Density of states near the Fermi level and defect formation energy of oxygen interstitials

Here we compare density of states near the Fermi level and defect formation energy for 11 oxygen interstitials. The values come from calculations with PBEsol, run in VASP.

```
crystal   crystal structure                            defect  DOS within 0.4 eV of the Fermi level (states/eV per atom)  defect formation energy (eV)
Cs2TaBr6              Fm-3m  O interstitial, cell of 37 atoms                                                       0.58                          −2.5
RhIrO4                 Cmmm  O interstitial, cell of 25 atoms                                                       0.46                           3.1
Ti4Si7Ge                 C2  O interstitial, cell of 25 atoms                                                       0.36                          −1.0
Al4CuIr                I422  O interstitial, cell of 25 atoms                                                       0.36                          −4.1
HfSi                   Pnma  O interstitial, cell of 33 atoms                                                       0.32                          −1.9
HfTiSi4                C2/m  O interstitial, cell of 37 atoms                                                       0.29                          −1.1
ZrN               NiAs type  O interstitial, cell of 37 atoms                                                       0.25                          −0.6
Al3Pt2                P-3m1  O interstitial, cell of 31 atoms                                                       0.21                          −1.2
HfTiC2                 R-3m  O interstitial, cell of 29 atoms                                                       0.18                           1.1
Hf3Al4C6               R-3m  O interstitial, cell of 53 atoms                                                       0.14                          −0.7
Ta2NbN3               P-62c  O interstitial, cell of 37 atoms                                                       0.11                          −2.1
```

Of all the crystals here, the O interstitial in RhIrO4 has the highest defect formation energy. Its value is 3.1 eV. The lowest defect formation energy is that of the O interstitial in Al4CuIr, −4.1 eV. No clear link between defect formation energy and density of states near the Fermi level appears here. For these defects, the charge is zero. Their energies are given for exchange of atoms with the pure elements.